**Density of states at the Fermi level and maximum atomic spin moment of crystals of four elements: calculated values**

Below are 9 crystals of four elements. Their density of states at the Fermi level and maximum atomic spin moment were computed at the r2SCAN level with the unnamed plane-wave code. The crystal structures were relaxed beforehand with PBE. Note on the mass column: it comes from the formula alone, not from the calculations.

```
crystal             mean atomic mass (u)  DOS at the Fermi level (states/eV per atom)  max. spin moment of an atom (μB)
RbYV2O6 (P4/mmm)                   37.23                                          0.3                              0.85
RbYCr2O6 (P4/mmm)                  37.44                                          0.2                              1.72
Sr2ZrVO6 (P4/mmm)                  41.34                                          0.2                              0.81
Cu2GeSnO6 (R3)                     41.44                                          0.6                              0.71
Sr2ZrRuO6 (P4/mmm)                 46.35                                          0.2                              1.19
Sr2ZrRuO6 (I4/m)                   46.35                                          0.3                              1.15
Mn6AlAuC2 (P4/mmm)                 57.76                                          0.6                              3.10
Mn6InAuC2 (P4/mmm)                 66.54                                          0.4                              3.04
Mn3Pd3AsP2 (P-62m)                 68.99                                          0.3                              4.02
```

Look at the column for the maximum atomic spin moment. Its largest entry, 4.02 μB, is that of Mn3Pd3AsP2. Its smallest entry, 0.71 μB, is that of Cu2GeSnO6. Next we compare the maximum atomic spin moment with the mean atomic mass. Crystals with a larger maximum atomic spin moment mostly have a higher mean atomic mass as well. An exception to the trend: RbYV2O6 has a larger maximum atomic spin moment than Cu2GeSnO6 (0.85 μB against 0.71 μB), but a lower mean atomic mass (37.23 u against 41.44 u). Consider only the 6 crystals that contain oxygen. Their mean maximum atomic spin moment comes to 1.07 μB. The remaining crystals give a mean of 3.39 μB.